Each row holds one of 11 crystals of two elements. The columns give Young's modulus, Poisson's ratio and mean nearest-neighbour distance. The values come from calculations with LDA in VASP 6.6.1.

<table>
<tr><th>crystal</th><th>structure</th><th>Young's modulus (GPa)</th><th>Poisson's ratio</th><th>mean nearest-neighbour distance (Å)</th></tr>
<tr><td>Cu2Se</td><td>antifluorite</td><td>7</td><td>0.4896</td><td>2.4529</td></tr>
<tr><td>BaTe</td><td>rock salt</td><td>48</td><td>0.2701</td><td>3.4504</td></tr>
<tr><td>Li2Te</td><td>antifluorite</td><td>49</td><td>0.2249</td><td>2.7590</td></tr>
<tr><td>LiMg3</td><td>Fm-3m</td><td>49</td><td>0.2625</td><td>2.9829</td></tr>
<tr><td>PtSn2</td><td>fluorite</td><td>78</td><td>0.3868</td><td>2.7802</td></tr>
<tr><td>Cd2C</td><td>antifluorite</td><td>113</td><td>0.3316</td><td>2.4816</td></tr>
<tr><td>CdO</td><td>rock salt</td><td>142</td><td>0.3547</td><td>2.3281</td></tr>
<tr><td>InN</td><td>wurtzite</td><td>147</td><td>0.3316</td><td>2.1390</td></tr>
<tr><td>GeC</td><td>zinc blende</td><td>360</td><td>0.1939</td><td>1.9775</td></tr>
<tr><td>FeCo3</td><td>Cu3Au type</td><td>368</td><td>0.1721</td><td>2.3946</td></tr>
<tr><td>TiB2</td><td>P6/mmm</td><td>627</td><td>0.1274</td><td>1.9363</td></tr>
</table>

At 627 GPa, TiB2 has the highest Young's modulus in the table. At the other end stands Cu2Se, with 7 GPa. Crystals with a higher Young's modulus mostly have a smaller mean nearest-neighbour distance. The rule has exceptions. Compare PtSn2 with Cu2Se. The Young's modulus of PtSn2 is higher: 78 GPa against 7 GPa. The mean nearest-neighbour distance of PtSn2 is larger: 2.7802 Å against 2.4529 Å.